Computed maximum zone-centre phonon frequency without LO shift and elastic constant C11 for crystals of space group P-4m2

The table lists the calculated maximum zone-centre phonon frequency without LO shift and elastic constant C11 of 16 crystals of space group P-4m2, obtained at the PET-OMat-S level with UPET.

```
crystal       max. phonon at Γ, no LO shift (cm⁻¹)  C11 (GPa)
Zn3CdO4                                      500.9        178
Sc2Pd3Ru3C2                                  598.6        321
CrFeN2                                       551.0        270
Hg2TeS                                       193.7         67
AlGa7Sb8                                     323.9         91
Hf4TiWSi2O16                                 978.6        179
Sm2AgAuSb4                                   146.0        111
CuInS2                                       289.0        111
V3Fe3Co2                                     291.4        316
Mn3Fe3Pt2                                    242.1        174
ZrSnSe4                                      218.0         76
ScAl5N6                                      804.7        352
Fe2CuAuAs2                                   252.7         12
Ta2AgSb3                                     196.6        157
Na2FeCoAs2                                   279.6        102
Ti2Al3Co3                                    420.8        169
```

The highest maximum zone-centre phonon frequency without LO shift belonged to Hf4TiWSi2O16 (978.6 cm⁻¹), the lowest to Sm2AgAuSb4 (146.0 cm⁻¹). Crystals with a higher maximum zone-centre phonon frequency without LO shift mostly had a higher elastic constant C11 as well. The tendency did not hold for AlGa7Sb8 and Mn3Fe3Pt2. Although AlGa7Sb8 had the higher maximum zone-centre phonon frequency without LO shift, 323.9 cm⁻¹ against 242.1 cm⁻¹, its elastic constant C11 was lower (91 GPa against 174 GPa). Averaged over the 3 crystals that contain antimony, the maximum zone-centre phonon frequency without LO shift came to 222.2 cm⁻¹. For the others it was 432.4 cm⁻¹. Similar maximum zone-centre phonon frequencies without LO shift did not mean similar elastic constants C11: CuInS2 and V3Fe3Co2 had 289.0 cm⁻¹ and 291.4 cm⁻¹, but 111 GPa and 316 GPa.